Table of densities of states near the Fermi level: crystals that contain lanthanum

For 15 crystals that contain lanthanum, the densities of states near the Fermi level were calculated with LDA, using CP2K. The values are collected below. The crystal structures were relaxed beforehand with r2SCAN, a different method from the one used for these values. Unlike the other columns, the mean atomic mass comes from the formula, not from the calculations.

```
crystal   structure  mean atomic mass (u)  DOS within 0.2 eV of the Fermi level (states/eV per atom)
La2In      P6_3/mmc                   131                                                      1.611
LaMgNi4       F-43m                    66                                                      0.971
LaCo5        P6/mmm                    72                                                      1.655
LaC2         I4/mmm                    54                                                      0.311
KLaAs          Imm2                    84                                                      0.619
LaNi2P2      I4/mmm                    64                                                      0.408
LaCoO3         R-3c                    49                                                      0.611
RbLaV2O6      Fm-3m                    42                                                      0.330
LaCo2Ge2     I4/mmm                    80                                                      0.907
La2NiO4      I4/mmm                    57                                                      0.243
RbLaAs         Imm2                   100                                                      0.720
La2InNi2     P4/mbm                   102                                                      0.672
LaNiSi2        Cmcm                    63                                                      0.428
CsLaAs         Imm2                   116                                                      0.792
LaFeO3         R-3c                    49                                                      0.475
```

On the whole, the density of states near the Fermi level rises with the mean atomic mass: where the mean atomic mass is higher, the density of states near the Fermi level tends to be higher too. This does not hold for La2InNi2 against LaMgNi4. With 102 u its mean atomic mass is higher than the 66 u of LaMgNi4, but its density of states near the Fermi level is lower: 0.672 states/eV per atom compared with 0.971 states/eV per atom. Taking only the 3 crystals that contain cobalt, the mean density of states near the Fermi level comes to 1.058 states/eV per atom, against 0.632 states/eV per atom for the remaining ones.